## Computed effective electron mass and shear modulus of crystals that contain aluminium

Using PBEsol within VASP 6.6.1, we calculated the effective electron mass and shear modulus of 9 crystals that contain aluminium. The results are collected in the table.

| crystal | electron mass (mₑ) | shear modulus (GPa) |
|---|---|---|
| AlGa2InS6 (R3) | 0.11 | 32.2 |
| YAl2GaN4 (P-42m) | 0.23 | 58.7 |
| Sc5AlN6 (P31m) | 0.42 | 70.0 |
| AlGa2As3 (Imm2) | 0.06 | 41.7 |
| Sc2AlInN4 (I4/mmm) | 0.28 | 143.4 |
| Al2GaInS6 (R3) | 0.15 | 42.1 |
| Al3GaIn2N6 (P3m1) | 0.18 | 84.0 |
| AlInCu2O4 (P2/m) | 0.57 | 54.7 |
| Al2SbAs (Cm) | 0.10 | 36.8 |

- Of all entries, AlInCu2O4 shows the largest effective electron mass, 0.57 mₑ, whereas the effective electron mass of AlGa2As3, 0.06 mₑ, is the smallest.
- Crystals with a larger effective electron mass tend to have a higher shear modulus.
- A counterexample is given by AlInCu2O4 and Al3GaIn2N6. With an effective electron mass of 0.57 mₑ, AlInCu2O4 exceeds Al3GaIn2N6 (0.18 mₑ) in this respect, but its shear modulus, 54.7 GPa, is lower than the 84.0 GPa found for Al3GaIn2N6.
- Crystals that contain gallium, 5 in number, show a mean effective electron mass of 0.15 mₑ, whereas the others show a mean of 0.34 mₑ.

Calculations of this sort leave open whether all the crystals can be produced, as some of them have not been realised beyond theory.